Here we look at 12 point defects in crystals that contain scandium. The table shows their defect formation energy, maximum gap near the Fermi level and maximum atomic spin moment. We calculated these values with PBEsol, using SIESTA.

| crystal | crystal structure | defect | defect formation energy (eV) | max. gap near the Fermi level (eV) | max. spin moment of an atom (μB) |
|---|---|---|---|---|---|
| LuScSi2O7 | C2 | H interstitial, cell of 34 atoms | 2.6 | 4.846 | 0.265 |
| Sc2Si2O7 | C2/m | Sc vacancy, cell of 32 atoms | 14.7 | 4.408 | 0.496 |
| ScAl3O6 | P-3m1 | Sc vacancy, cell of 39 atoms | 13.9 | 4.016 | 0.394 |
| LaScO3 | Pnma | La vacancy, cell of 39 atoms | 12.8 | 3.969 | 0.361 |
| ScZnAlO4 | R3m | Zn vacancy, cell of 27 atoms | 6.4 | 3.620 | 0.453 |
| ScNbO4 | P2/c | Sc-on-Nb antisite, cell of 24 atoms | 3.2 | 3.286 | 0.336 |
| ScInO3 | R32 | In vacancy, cell of 39 atoms | 8.3 | 2.687 | 0.500 |
| ScTaO4 | Cmmm | Sc vacancy, −3% biaxial strain in the (100) plane, cell of 23 atoms | 14.0 | 2.291 | 0.946 |
| ScAl3In2N6 | P31m | Al vacancy, cell of 35 atoms | 9.0 | 1.372 | 0.658 |
| Sc2AlInN4 | P3m1 | Al vacancy, cell of 31 atoms | 8.2 | 1.228 | 0.476 |
| ScInN2 | P3m1 | In vacancy, cell of 35 atoms | 6.7 | 1.063 | 0.660 |
| ScGaIn2N4 | P3m1 | In vacancy (site 1 of 2), cell of 31 atoms | 6.4 | 0.345 | 0.737 |

Which crystal has the largest maximum atomic spin moment? The answer is the Sc vacancy in ScTaO4, with 0.946 μB. The smallest maximum atomic spin moment is found for the H interstitial in LuScSi2O7, with 0.265 μB. The maximum atomic spin moment and the maximum gap near the Fermi level tend to move in opposite directions. Where the maximum atomic spin moment is larger, the maximum gap near the Fermi level is usually smaller. A few crystals may not follow this. Here is one exception. The maximum atomic spin moment of the Sc vacancy in Sc2Si2O7 is 0.496 μB, and that of the Sc-on-Nb antisite in ScNbO4 is 0.336 μB. So the Sc vacancy in Sc2Si2O7 has the larger maximum atomic spin moment. But the maximum gap near the Fermi level of the Sc vacancy in Sc2Si2O7 is larger: 4.408 eV, compared with 3.286 eV for the Sc-on-Nb antisite in ScNbO4.

All defects here are neutral. Their energies assume that atoms are exchanged with the pure elements.